**Crystals with the fluorite structure that contain hydrogen: density and volume per atom**

The table covers 10 crystals with the fluorite structure that contain hydrogen. Their density and volume per atom were not measured but calculated, using PBE as implemented in the unnamed plane-wave code.

```
crystal	density (g/cm³)	volume per atom (Å³)
BeH2	1.19	5.14
MgH2	1.62	8.98
GaH2	4.27	9.29
VH2	4.71	6.22
SnH2	5.25	12.73
ZrH2	5.58	9.25
SbH2	5.60	12.24
CdH2	5.73	11.05
NbH2	6.65	7.90
MoH2	7.60	7.13
```

- Knowing the density of a crystal here gave no clear indication of its volume per atom.
- Density was obtained as the mean atomic mass divided by the volume per atom. With the mass in u and the volume in Å³, the quotient was multiplied by 1.6605 to give g/cm³.
- Of all entries, MoH2 had the highest density, at 7.60 g/cm³, and BeH2 the lowest, at 1.19 g/cm³.

Volumes from PBE are usually slightly larger than measured ones, which makes the densities slightly too low.